For 14 crystals that contain cadmium, the volume per atom and band gap were calculated with r2SCAN+D3(BJ)-ATM in the unnamed plane-wave code and collected in the table below.

```
crystal               volume per atom (Å³)  band gap (eV)
BaCd2As2 (P-3m1)                      27.3            0.8
CdO (P4_2/mnm)                        16.8            0.2
CdGeO3 (R-3)                          11.3            2.4
Mg3Zn2CdSe3S3 (P31m)                  23.4            2.4
CdBiBrO2 (P2_1/m)                     19.9            3.1
CaMg2ZnCd2O6 (Cm)                     14.0            1.8
Cd4TeSe3 (P3m1)                       30.0            0.6
Mg3CdSe4 (P-43m)                      26.6            2.7
CsCd4P3 (R-3m)                        25.9            0.3
ZnCdO2 (P3m1)                         13.8            0.4
In2Cd3Ag3 (Fmmm)                      19.8            0.0
ZnCdSe2 (R3m)                         25.4            1.2
Cd4SeS3 (P3m1)                        25.9            1.2
Zn3CdTe4 (P-4m2)                      29.7            1.6
```

- The volume per atom ranged from 11.3 Å³ for CdGeO3 to 30.0 Å³ for Cd4TeSe3.
- The band gap of a crystal here gave no useful indication of its volume per atom.
- Averaged over the 5 crystals that contain oxygen, the volume per atom was 15.2 Å³, and over the rest 26.0 Å³.